# Comparison of minimum optical phonon frequency, mean nearest-neighbour distance and maximum zone-centre phonon frequency without LO shift across crystals that contain titanium

This page collects the minimum optical phonon frequency, mean nearest-neighbour distance and maximum zone-centre phonon frequency without LO shift of 7 crystals that contain titanium, as calculated with rVV10 in the unnamed code. Unlike the other columns, the mean atomic mass comes straight from the formula rather than from the calculations.

```
crystal   structure  min. optical phonon at Γ (cm⁻¹)  mean nearest-neighbour distance (Å)  max. phonon at Γ, no LO shift (cm⁻¹)  mean atomic mass (u)
Ti2CO2       I4/mmm                          -208.43                                2.065                                 711.0                    28
Ti3SeS5          R3                            85.01                                2.453                                 341.6                    43
TiTeS          P3m1                           108.11                                2.560                                 329.8                    69
TiCoCl6          R3                            66.77                                2.382                                 313.0                    40
TiSe2      P6_3/mmc                            18.03                                2.605                                 291.3                    69
TiAlI6           R3                            22.94                                2.808                                 257.1                   105
Hf3TiTe8       R-3m                            19.81                                2.871                                 200.0                   134
```

Broadly speaking, crystals whose mean atomic mass is higher mostly have a larger mean nearest-neighbour distance too. In the table below, any negative phonon frequency should be read as an imaginary one. Such a mode shows that the structure is not stable as it stands.